**Table of electron affinity, band gap and ionisation energy for films with (100) faces**

We calculate the electron affinity, band gap and ionisation energy of 9 films with (100) faces with PBEsol, using VASP, and collect the results in the table below. A relaxation with PBE provides the crystal structures for these calculations.

| crystal | crystal structure | film | electron affinity (eV) | band gap (eV) | ionisation energy (eV) |
|---|---|---|---|---|---|
| HfO2(100) | P4_2/mnm | 4.9 Å | 3.539 | 4.17 | 7.7 |
| Na3HF2(100) | C2/m | 10.0 Å | 0.895 | 3.58 | 4.5 |
| BaSn2PbO6(100) | I-42m | 5.8 Å | 3.051 | 1.92 | 5.0 |
| Zn4CdTe5(100) | I-4m2 | 6.6 Å | 3.684 | 1.54 | 5.2 |
| SnPb4SeS4(100) | I4mm | 8.5 Å | 3.478 | 1.18 | 4.7 |
| Si2Ge3Sn(100) | I-4m2 | 8.2 Å, H-capped | 3.575 | 0.81 | 4.4 |
| In3SbP2(100) | I-4m2 | 8.8 Å | 4.143 | 0.59 | 4.7 |
| As2Te3(100) | C2/m | 7.0 Å | 4.328 | 0.54 | 4.9 |
| Al3AsP2(100) | I-4m2 | 5.9 Å | 5.176 | 0.34 | 5.5 |

The table places HfO2(100) at one end of the band gap range, with 4.17 eV, and Al3AsP2(100) at the other, with 0.34 eV. In most cases, a larger electron affinity goes together with a smaller band gap. The tendency does not hold for HfO2(100) and BaSn2PbO6(100). With 3.539 eV against 3.051 eV, HfO2(100) has the larger electron affinity, yet its band gap (4.17 eV) is larger than that of BaSn2PbO6(100) (1.92 eV). HfO2(100) and Si2Ge3Sn(100) have nearly the same electron affinity (3.539 eV and 3.575 eV), but clearly different band gaps (4.17 eV and 0.81 eV).